## Exercise: minimum direct gap and mean nearest-neighbour distance across crystals of three elements

Using VASP with rev-vdW-DF2, minimum direct gap and mean nearest-neighbour distance were computed for 15 crystals of three elements, and these values make up the table below.

```
crystal   structure  minimum direct gap (eV)  mean nearest-neighbour distance (Å)
AlHO2        Cmc2_1                      5.3                                 1.45
MoSnO5       P2_1/m                      2.6                                 1.88
AlBN2          Cmm2                      2.4                                 1.54
MgSn3O4        Amm2                      2.1                                 2.11
MgSiF6       P4/mmm                      2.0                                 1.75
LiAsO2         P4mm                      1.7                                 1.93
Bi2SO2          R3m                      1.6                                 2.49
In5BiS9          Cm                      1.5                                 2.58
ZrSnS4        P-3m1                      1.5                                 2.58
Ga2PBr          R3m                      1.5                                 2.52
Ge3I4Br2      P-3m1                      1.3                                 2.96
Pt3SnS8        C2/m                      1.1                                 2.42
Pb3TeO6        Cmcm                      1.0                                 2.08
W2Te3S         P3m1                      0.6                                 2.64
La2GeCl2       R-3m                      0.5                                 2.97
```

Reading down the column, AlHO2 has the largest minimum direct gap, 5.3 eV, and La2GeCl2 the smallest, 0.5 eV. Next, set mean nearest-neighbour distance against minimum direct gap. On the whole, the crystals with a larger mean nearest-neighbour distance are those with a smaller minimum direct gap. In5BiS9 runs against this trend. Its mean nearest-neighbour distance is larger than that of Pb3TeO6 (2.58 Å against 2.08 Å), yet its minimum direct gap is larger (1.5 eV against 1.0 eV). Averaged over the 6 crystals that contain oxygen, the minimum direct gap comes to 2.4 eV, compared with 1.4 eV for the rest.